The values of mean nearest-neighbour distance and surface energy shown here for 10 films that contain aluminium were obtained from calculations with SevenNet-0, run in SevenNet.

```
crystal           crystal structure    film  mean nearest-neighbour distance (Å)  surface energy (J/m²)
Mn2AlB2(100)                   Cmmm   7.2 Å                                 2.02                    2.5
AlIr(110)                 CsCl type  12.7 Å                                 2.56                    1.7
Al4GaP5(100)                    I-4  17.4 Å                                 2.36                    1.3
AlGaInAs3(11-20)               P3m1   8.3 Å                                 2.49                    0.5
AlGaCu2O4(001)                 Pnnm   7.3 Å                                 1.86                    1.0
Al2CoNi(110)                 P4/mmm   4.1 Å                                 2.39                    1.8
Al2O3(0001)                    R-3c   4.3 Å                                 1.75                    1.6
TaAlO4(110)                    C2/m   3.6 Å                                 1.85                    0.7
Al2CuAg(11-20)                P-6m2   7.1 Å                                 2.54                    0.8
AlGaO3(11-20)                   R-3   4.9 Å                                 1.84                    1.4
```

The mean nearest-neighbour distance ranges from 1.75 Å for Al2O3(0001) to 2.56 Å for AlIr(110). The mean nearest-neighbour distance and the surface energy vary largely independently of one another across the table. For AlIr(110) and Al2CuAg(11-20), the mean nearest-neighbour distance is nearly equal (2.56 Å against 2.54 Å), whereas the surface energy differs markedly (1.7 J/m² against 0.8 J/m²).